# Table of shear modulus and Poisson's ratio for crystals that contain indium

The calculations used PBEsol as implemented in VASP. They were carried out for 18 crystals that contain indium. The table gives the resulting shear modulus and Poisson's ratio.

\begin{tabular}{lrrr}
\hline
crystal & structure & shear modulus (GPa) & Poisson's ratio \\
\hline
Sc5InN6 & P4/mmm & 147 & 0.2118 \\
Sc3InN4 & Pmmm & 137 & 0.2260 \\
Ga2InN3 & Immm & 120 & 0.2555 \\
In3BN4 & P-43m & 80 & 0.2996 \\
Na3In2CoO6 & C2/m & 62 & 0.2625 \\
InPO4 & I4\_1/amd & 62 & 0.3184 \\
Sc2InBN4 & P2/m & 60 & 0.2700 \\
ScGaInN3 & Imm2 & 54 & 0.3411 \\
ScInN2 & Pmn2\_1 & 46 & 0.3536 \\
Y4InCu3 & Im-3m & 38 & 0.2773 \\
Ga5InAs6 & P3m1 & 38 & 0.2579 \\
AlIn2P3 & P3m1 & 36 & 0.2881 \\
Al2In2Sb3As & Cmm2 & 26 & 0.2849 \\
In2CdSnAs4 & I-42m & 25 & 0.3023 \\
InCdPS & R3m & 25 & 0.3264 \\
In4SbP3 & R3m & 24 & 0.3168 \\
AlInSe2 & Pmn2\_1 & 21 & 0.2292 \\
GaInTe5 & I-4 & 17 & 0.1803 \\
\hline
\end{tabular}

No crystal in the table exceeds the shear modulus of Sc5InN6, which is 147 GPa. None falls below that of GaInTe5, which is 17 GPa. No clear tendency links the shear modulus to the Poisson's ratio here. The mean shear modulus is 92 GPa for the 7 crystals that contain nitrogen. For the rest it is 34 GPa.